Net spin moment per atom, volume per atom and formation energy for a set of crystals of space group P4/mbm

All values in the table are calculated. They cover the net spin moment per atom, volume per atom and formation energy of 11 crystals of space group P4/mbm and come from PBE+U runs in VASP.

| crystal | net moment per atom (μB) | volume per atom (Å³) | formation energy (eV/atom) |
|---|---|---|---|
| Eu2InCo2 | 2.392 | 23.2 | 0.057 |
| EuIn2Co4Ni5 | 0.060 | 14.0 | -0.047 |
| Eu2Ga10Os3 | 0.000 | 17.8 | -0.259 |
| Cs2KCoF5 | 0.333 | 23.1 | -2.653 |
| Rb3FeF5 | 0.444 | 21.0 | -2.778 |
| RbK2MnF5 | 0.556 | 19.3 | -2.867 |
| Cs2KMnF7 | 0.273 | 20.1 | -2.890 |
| Cs2RbMnF7 | 0.273 | 20.5 | -2.905 |
| BaLa2CoO5 | 0.000 | 15.7 | -3.066 |
| Cs2RbVF7 | 0.091 | 20.9 | -3.122 |
| BaGd2MnO5 | 0.000 | 14.9 | -3.133 |

In most cases a crystal with a larger net spin moment per atom also has a larger volume per atom. The tendency does not hold for RbK2MnF5 against Cs2RbVF7: the net spin moment per atom is larger for RbK2MnF5 (0.556 μB against 0.091 μB), whereas its volume per atom is smaller (19.3 Å³ against 20.9 Å³).